# Mean nearest-neighbour distance and density of crystals of space group Pmm2

GPAW calculations with PBE gave the mean nearest-neighbour distance and density of the 12 crystals of space group Pmm2 in the table. Unlike the other columns, the mean atomic mass is fixed by the formula alone. With PBE, expect volumes slightly above the measured values and densities correspondingly slightly low.

| crystal | mean nearest-neighbour distance (Å) | density (g/cm³) | mean atomic mass (u) |
|---|---|---|---|
| BaNaLi4Si2 | 2.807 | 2.2 | 31 |
| GeHClO | 1.757 | 3.2 | 31 |
| AuSn2PO6 | 1.921 | 6.7 | 56 |
| Ta3NbO10 | 1.938 | 7.4 | 57 |
| Ga3AlAs4 | 2.490 | 4.7 | 67 |
| Si4GeSn3 | 2.509 | 4.3 | 68 |
| Nb3Cr3Ga2 | 2.458 | 8.0 | 72 |
| Co7W | 2.481 | 10.8 | 75 |
| Ca2Ag2SbAs | 2.815 | 5.4 | 82 |
| Sc2GeTe2Se2 | 2.756 | 5.1 | 82 |
| Ni3Cu2AgBi2 | 2.635 | 10.6 | 104 |
| W2SiGe | 2.544 | 12.5 | 117 |

A higher density generally goes with a higher mean atomic mass here, though not in every case. An exception: AuSn2PO6 has a higher density than Si4GeSn3 (6.7 g/cm³ against 4.3 g/cm³), yet its mean atomic mass is lower (56 u against 68 u). More volume per atom makes Si4GeSn3 less dense than AuSn2PO6 even though its atoms are heavier. The volumes per atom are 26.1 Å³ and 13.9 Å³. No crystal in the table exceeds W2SiGe in density (12.5 g/cm³), and none falls below BaNaLi4Si2 (2.2 g/cm³).